Band gap and effective electron mass of crystals of space group P3m1

This table gives calculated values of the band gap and effective electron mass for 17 crystals of space group P3m1, obtained with r2SCAN in VASP. The structures used here come from an earlier relaxation with PBE. The mean atomic mass is obtained from the formula alone and is not an outcome of the calculations.

| crystal | mean atomic mass (u) | band gap (eV) | electron mass (mₑ) |
|---|---|---|---|
| ZnCdSe2 | 84 | 1.15 | 0.105 |
| Si5SnC6 | 28 | 0.63 | 0.302 |
| MgGeO2 | 32 | 1.65 | 0.624 |
| Cd8TeSe7 | 99 | 0.93 | 0.090 |
| Na3Li3As2 | 30 | 1.23 | 0.156 |
| Ba2SrTi3O9 | 43 | 2.77 | 1.376 |
| Zn2TeSe | 84 | 0.92 | 0.122 |
| Na3Li3Sb2 | 42 | 1.33 | 0.370 |
| WMoTeO9 | 46 | 1.60 | 0.635 |
| Na3Li3Bi2 | 63 | 0.62 | 0.078 |
| Al2CS | 25 | 2.04 | 0.402 |
| La3FeO6 | 57 | 1.39 | 6.707 |
| ZnSnO2 | 54 | 0.69 | 0.598 |
| ScAl3N4 | 23 | 3.40 | 0.962 |
| LuYO3 | 62 | 4.85 | 0.809 |
| Li3LaSeC | 42 | 1.98 | 0.811 |
| LaLuO3 | 72 | 4.63 | 1.171 |

The effective electron mass is largest for La3FeO6 (6.707 mₑ) and smallest for Na3Li3Bi2 (0.078 mₑ). There is a general tendency for the band gap to be larger where the effective electron mass is larger. The tendency does not hold for La3FeO6 and LuYO3. The effective electron mass of La3FeO6, 6.707 mₑ, is larger than that of LuYO3, 0.809 mₑ, but its band gap, 1.39 eV, is smaller than the 4.85 eV of LuYO3. Likewise, ZnSnO2 has a larger effective electron mass than Na3Li3As2 (0.598 mₑ versus 0.156 mₑ), while the band gap of ZnSnO2 is smaller (0.69 eV versus 1.23 eV). Averaged over the 3 crystals that contain lanthanum, the effective electron mass is 2.896 mₑ, compared with 0.473 mₑ for the rest.